This table gives the mean nearest-neighbour distance and formation energy of 10 crystals that contain molybdenum as calculated with PET-OMat-S in UPET. No calculation enters the mean atomic mass, which follows from the composition given by each formula.

| crystal | structure | mean atomic mass (u) | mean nearest-neighbour distance (Å) | formation energy (eV/atom) |
|---|---|---|---|---|
| W4Mo3 | Fmmm | 146.2 | 2.747 | −0.01 |
| W3Mo5N8 | Pm | 71.5 | 2.167 | −0.40 |
| HfMoCN | Pm | 75.1 | 2.099 | −0.63 |
| Ti3Mo4 | C2/m | 75.3 | 2.658 | −0.10 |
| Co3Mo | P-6m2 | 68.2 | 2.494 | 0.17 |
| NbMo | P4/nmm | 94.4 | 2.777 | −0.07 |
| Ti4MoN5 | R-3m | 35.7 | 2.125 | −1.47 |
| CoMoSi4 | R-3m | 44.5 | 2.327 | −0.24 |
| MoC | zinc blende | 54.0 | 2.027 | 0.40 |
| AlCuMo2 | P4/mmm | 70.6 | 2.629 | −0.01 |

Crystals with a higher mean atomic mass tend to have a larger mean nearest-neighbour distance as well. The tendency does not hold for HfMoCN compared with Co3Mo. With 75.1 u its mean atomic mass is higher than the 68.2 u of Co3Mo, while its mean nearest-neighbour distance of 2.099 Å is smaller than 2.494 Å. The comparison of MoC with Ti4MoN5 shows yet another exception of the same kind. With 54.0 u, MoC has the higher mean atomic mass (against 35.7 u for Ti4MoN5), and still its mean nearest-neighbour distance, 2.027 Å, is smaller than the 2.125 Å obtained for Ti4MoN5. In the mean nearest-neighbour distance column, the top value is found for NbMo and the bottom value for MoC, 2.777 Å and 2.027 Å respectively.